### Calculated band gap, lattice parameter c, density and volume per atom of crystals of space group I-4m2 that contain nitrogen

For 8 crystals of space group I-4m2 that contain nitrogen I computed the band gap, lattice parameter c, density and volume per atom with LDA in GPAW. The table gives the results.

```
crystal    band gap (eV)  c (Å)  density (g/cm³)  volume per atom (Å³)
Cu2IN                0.0  11.96             5.93                 18.77
Ga3As2N              0.0  15.57             5.71                 18.09
Al2InAs2N            0.0  15.31             4.98                 18.49
Al2InP2N             0.3  14.98             3.93                 17.24
AlGa2P2N             0.6  15.30             3.99                 16.81
Ga2InN3              0.8  14.03             6.52                 12.58
AlGa2N3              2.5  13.35             5.20                 11.10
Al2GaN3              3.2  13.18             4.29                 10.69
```

Split by whether they contain gallium, the crystals give mean band gaps of 1.4 eV (the 5 that do) and 0.1 eV (the rest). Crystals with a larger band gap mostly have a smaller volume per atom.